The density and lattice parameter a of crystals of space group I-42d

In this table you will find 9 crystals of space group I-42d. I computed their density and lattice parameter a with SCAN+rVV10, running VASP. The column with the mean atomic mass needs no calculation, since the formula already fixes it.

```
crystal  density (g/cm³)  a (Å)  mean atomic mass (u)
Hg2TeSe            8.076  6.301                   152
Mg2TeSe            3.606  6.180                    64
BeSnSb2            5.547  6.048                    93
CdSiAs2            5.101  5.888                    73
GeSe2              4.763  5.740                    77
BeSnAs2            5.238  5.591                    69
BeSnP2             3.998  5.393                    47
GaAgO2             6.496  5.090                    52
Al2CO              3.075  4.398                    20
```

Where the mean atomic mass is higher, the lattice parameter a is mostly larger as well. Not every pair fits. For GeSe2 and Mg2TeSe the mean atomic mass is 77 u and 64 u, the lattice parameter a 5.740 Å and 6.180 Å, so GeSe2 has the smaller lattice parameter a in spite of its higher mean atomic mass.

Splitting the table into the 3 crystals that contain selenium and the rest, I find mean values of lattice parameter a of 6.074 Å and 5.401 Å. I find the largest lattice parameter a for Hg2TeSe, at 6.301 Å, and the smallest for Al2CO, at 4.398 Å.